## Table of band gaps for crystals that contain cadmium

The table lists the band gaps of 9 crystals that contain cadmium, calculated with HSE03 in VASP. The geometries are those obtained from an earlier relaxation with PBEsol. Unlike the other columns, the mean atomic mass is determined by the composition alone and does not come from the calculations.

```
crystal       structure  band gap (eV)  mean atomic mass (u)
MgZnCdS3           P3m1           1.62                 49.71
Li6CdBr8          Fm-3m           4.33                 52.89
MnCdS2             P3m1           1.81                 57.87
Zn2Cd4Se3S3          Pm           1.73                 76.12
MnCdSe2            P3m1           1.37                 81.32
Cd2SeS            P-4m2           1.61                 83.96
Mg2Cd4Te3Se3       P3m1           1.17                 93.16
MnCdTe2            P3m1           1.50                105.64
ZnCdTe2             R3m           1.48                108.25
```

Crystals with a larger band gap tend to have a lower mean atomic mass. Against this tendency, the mean atomic mass of MnCdS2 (57.87 u) is higher than that of MgZnCdS3 (49.71 u), even though the band gap of MnCdS2 (1.81 eV) is larger than that of MgZnCdS3 (1.62 eV). Another exception is given by MnCdTe2 and MnCdSe2. Although the band gap of MnCdTe2 is larger than that of MnCdSe2 (1.50 eV against 1.37 eV), the mean atomic mass of MnCdTe2 is higher (105.64 u against 81.32 u).